The table gives density of states near the Fermi level and substitution energy for 10 point defects in crystals that contain carbon, calculated with PBE in VASP 6.6.1.

| crystal | crystal structure | defect | DOS within 0.4 eV of the Fermi level (states/eV per atom) | substitution energy (eV) |
|---|---|---|---|---|
| ZrHfAl4C5 | R3m | Cl-doped, cell of 33 atoms | 0.111 | −0.5 |
| Si6Ge5C | P3m1 | As-doped, cell of 36 atoms | 0.112 | 0.3 |
| Si7C | P-43m | Li-doped, cell of 32 atoms | 0.188 | 0.7 |
| Hf5C2N3 | C2/m | B-doped, cell of 30 atoms | 0.220 | 2.3 |
| Zr3HfCN3 | R3m | Sc-doped, cell of 32 atoms | 0.288 | −0.1 |
| TiTa2NbC4 | R3m | Mg-doped, cell of 32 atoms | 0.310 | 3.0 |
| TiTa3C4 | Pmmm | Nb-doped, cell of 32 atoms | 0.312 | 0.1 |
| Hf5NbCN5 | P3m1 | Ti-doped, cell of 36 atoms | 0.312 | 0.3 |
| WSiC2 | R3m | V-doped, cell of 28 atoms | 0.405 | −0.9 |
| Nb2C | CdI2 type | P-doped, cell of 27 atoms | 0.513 | 1.0 |

The lowest density of states near the Fermi level is that of Cl-doped ZrHfAl4C5, 0.111 states/eV per atom. The highest is that of P-doped Nb2C, 0.513 states/eV per atom. The density of states near the Fermi level and the substitution energy appear unrelated across this table.